The following table contains calculated values of the effective electron mass and minimum direct gap for 8 crystals that contain silver. The calculations were carried out in Quantum ESPRESSO with PBE+D3(BJ). The values of the mean atomic mass follow directly from the chemical formula and are not calculated results.

| crystal | structure | electron mass (mₑ) | minimum direct gap (eV) | mean atomic mass (u) |
|---|---|---|---|---|
| AgSbO2 | P4mm | 0.63 | 1.07 | 65.41 |
| LuAgPF | R3m | 1.11 | 0.72 | 83.20 |
| AgAsNF | R3m | 0.33 | 1.43 | 53.95 |
| AgSO3 | P2_1/m | 0.90 | 1.47 | 37.59 |
| LuAgNF | R3m | 0.44 | 0.96 | 78.96 |
| AgBiCl4 | C2/m | 0.77 | 1.67 | 76.44 |
| AgPH2O2 | C2/m | 0.73 | 2.65 | 28.81 |
| AgSO3F | C2/m | 0.56 | 2.70 | 34.49 |

The largest minimum direct gap in the table is found for AgSO3F (2.70 eV), the smallest for LuAgPF (0.72 eV). Crystals with a larger minimum direct gap mostly have a lower mean atomic mass. AgBiCl4 and AgAsNF run against this tendency. Although AgBiCl4 has the larger minimum direct gap (1.67 eV, compared with 1.43 eV for AgAsNF), its mean atomic mass of 76.44 u is higher than the 53.95 u of AgAsNF.